Outward shift of the neighbours, defect formation energy and maximum shift of a host atom of cadmium vacancies in crystals that contain sulfur

Calculations with PBE, run in VASP 6.6.1, provide the outward shift of the neighbours, defect formation energy and maximum shift of a host atom of the 10 cadmium vacancies in crystals that contain sulfur listed below.

| crystal | crystal structure | defect | mean outward shift of neighbours (Å) | defect formation energy (eV) | max. shift of a host atom (Å) |
|---|---|---|---|---|---|
| Zn2Cd2TeS3 | Pmm2 | Cd vacancy (next to 2 S and 2 Te), cell of 31 atoms | -0.303 | 1.80 | 0.6 |
| CdZnS2 | P3m1 | Cd vacancy (site 4 of 4), cell of 47 atoms | -0.160 | 3.70 | 0.2 |
| Cd4Se3S | P-43m | Cd vacancy, cell of 31 atoms | -0.143 | 3.48 | 0.2 |
| CdS | zinc blende | Cd vacancy, cell of 31 atoms | -0.073 | 4.05 | 0.1 |
| Zn2Cd4Se3S3 | P3m1 | Cd vacancy (site 4 of 4), cell of 35 atoms | -0.067 | 3.81 | 0.1 |
| Cd5Se2S3 | R3m | Cd vacancy (site 5 of 5), cell of 29 atoms | -0.050 | 3.77 | 0.2 |
| MgZn2Cd3S6 | Cm | Cd vacancy (site 3 of 3), cell of 23 atoms | -0.040 | 3.88 | 0.2 |
| Cd6Te2SeS3 | P3m1 | Cd vacancy (site 5 of 6), cell of 35 atoms | -0.031 | 2.84 | 0.3 |
| Cd3TeSeS | P3m1 | Cd vacancy (next to 3 S and 1 Te), cell of 35 atoms | -0.018 | 2.97 | 0.3 |
| Cd7Se2S5 | R3m | Cd vacancy (site 4 of 7), cell of 41 atoms | -0.014 | 4.01 | 0.1 |

- As a rule, those crystals whose defect formation energy is higher have a maximum shift of a host atom that is smaller.
- Not every pair follows the trend. The Cd vacancy in MgZn2Cd3S6, whose defect formation energy is higher than that of the Cd vacancy in Zn2Cd4Se3S3 (3.88 eV versus 3.81 eV), has a maximum shift of a host atom of 0.2 Å, which is larger than the 0.1 Å found for the Cd vacancy in Zn2Cd4Se3S3.
- The extremes of the defect formation energy in this set are the Cd vacancy in CdS, at 4.05 eV, and the Cd vacancy in Zn2Cd2TeS3, at 1.80 eV, the former being the highest and the latter the lowest.
- Those 3 crystals in the table that contain tellurium average 2.54 eV in defect formation energy, while the others average 3.81 eV.

The defects are neutral, and their energies refer to atoms exchanged with the pure elements.